**Point defects in crystals that contain tantalum compared by gap between filled and empty levels and maximum atomic spin moment**

The table lists gap between filled and empty levels and maximum atomic spin moment for 10 point defects in crystals that contain tantalum. All values were calculated with LDA in SIESTA. r2SCAN was used for the relaxation that preceded these calculations.

| crystal | crystal structure | defect | gap between filled and empty levels (eV) | max. spin moment of an atom (μB) |
|---|---|---|---|---|
| YTaO4 | P2/c | Ru-doped, cell of 24 atoms | 0.27 | 1.8 |
| MgTa2O6 | P4_2/mnm | Ru-doped, cell of 36 atoms | 0.35 | 1.8 |
| TaInO4 | P2/c | Re-doped, cell of 24 atoms | 0.20 | 1.3 |
| ScZrTaO6 | P4_2nm | Ta vacancy, cell of 35 atoms | 0.29 | 1.0 |
| Y2TaNbO8 | C2 | H interstitial, cell of 25 atoms | 0.00 | 0.6 |
| Ba2TaBiO6 | R-3 | W-doped, cell of 40 atoms | 0.00 | 0.6 |
| Sc2TaNbO8 | P2 | Nb interstitial, cell of 25 atoms | 0.00 | 0.5 |
| ScTaO4 | P2/c | Hf-doped, cell of 24 atoms | 0.00 | 0.1 |
| LiTaO3 | R3c | Sc-doped, cell of 40 atoms | 0.00 | 0.0 |
| Ta2O5 | C2/c | O vacancy (site 2 of 3), cell of 27 atoms | 0.19 | 0.0 |

Crystals with a larger maximum atomic spin moment tend to have a larger gap between filled and empty levels. The H interstitial in Y2TaNbO8 breaks the tendency. With 0.6 μB, its maximum atomic spin moment is larger than the 0.0 μB of the O vacancy in Ta2O5. Its gap between filled and empty levels of 0.00 eV is smaller than the 0.19 eV of the O vacancy in Ta2O5.